This entry covers 13 boron-doped crystals that contain oxygen. Their gap between filled and empty levels and maximum atomic spin moment were calculated with PBEsol, using VASP.

| crystal | crystal structure | defect | gap between filled and empty levels (eV) | max. spin moment of an atom (μB) |
|---|---|---|---|---|
| Na2MgC2O6 | R-3 | B-doped, cell of 44 atoms | 0.138 | 0.23 |
| MgZnSiO4 | Cm | B-doped, cell of 28 atoms | 0.000 | 0.27 |
| Mg2TiSiO6 | R3 | B-doped, cell of 40 atoms | 0.000 | 0.10 |
| SiO2 | I4_1/amd | B-doped, cell of 30 atoms | 0.000 | 0.22 |
| Si2N2O | Cmc2_1 | B-doped, cell of 30 atoms | 0.000 | 0.17 |
| Sc2Ge2O7 | C2/m | B-doped, cell of 33 atoms | 0.443 | 0.41 |
| Y2Si2O7 | P2_1/m | B-doped, cell of 44 atoms | 0.374 | 0.37 |
| In2Ge2O7 | C2/m | B-doped, cell of 33 atoms | 0.306 | 0.38 |
| SnSiO4 | Cmmm | B-doped, cell of 24 atoms | 0.000 | 0.29 |
| ZnSi2SnO7 | C2 | B-doped, cell of 33 atoms | 0.076 | 0.37 |
| ZrSiO4 | F-43m | B-doped, cell of 24 atoms | 0.000 | 0.17 |
| TiSiO4 | P321 | B-doped, cell of 36 atoms | 0.000 | 0.22 |
| Si2GeSnO8 | P1 | B-doped, cell of 24 atoms | 0.296 | 0.34 |

The maximum atomic spin moment is largest for B-doped Sc2Ge2O7, with 0.41 μB. It is smallest for B-doped Mg2TiSiO6, with 0.10 μB. In this table, the gap between filled and empty levels tends to be larger where the maximum atomic spin moment is larger. B-doped SnSiO4 has a larger maximum atomic spin moment than B-doped Na2MgC2O6, at 0.29 μB against 0.23 μB. Yet its gap between filled and empty levels is smaller, at 0.000 eV against 0.138 eV.